Table: volume per atom, density, band gap and density of states near the Fermi level of crystals that contain magnesium

The table lists volume per atom, density, band gap and density of states near the Fermi level for 10 crystals that contain magnesium, calculated with WC in SIESTA.

```
crystal       structure  volume per atom (Å³)  density (g/cm³)  band gap (eV)  DOS within 0.2 eV of the Fermi level (states/eV per atom)
MgAu          CsCl type                 17.47            10.52           0.00                                                      0.268
MgAuSn     half-Heusler                 22.41             8.40           0.00                                                      0.340
MgAg3        Cu3Au type                 17.25             8.37           0.00                                                      0.272
LuMg          CsCl type                 24.71             6.70           0.00                                                      1.131
MgAg          CsCl type                 17.84             6.15           0.00                                                      0.278
MgZnGeSb2         P-6m2                 26.44             5.10           0.00                                                      0.363
MgB2             P6/mmm                  9.68             2.63           0.00                                                      0.236
Na4MgAg            I422                 28.91             2.15           0.00                                                      0.416
Na4MgCd            I422                 30.67             2.06           0.00                                                      0.454
MgH2           fluorite                  8.82             1.65           0.00                                                      0.081
```

In most cases a larger volume per atom comes with a higher density of states near the Fermi level. The comparison between Na4MgAg and LuMg breaks the pattern. The volume per atom is 28.91 Å³ for Na4MgAg and 24.71 Å³ for LuMg, but the density of states near the Fermi level of Na4MgAg, 0.416 states/eV per atom, is lower than the 1.131 states/eV per atom found for LuMg. The volume per atom ranges from 8.82 Å³ for MgH2 to 30.67 Å³ for Na4MgCd.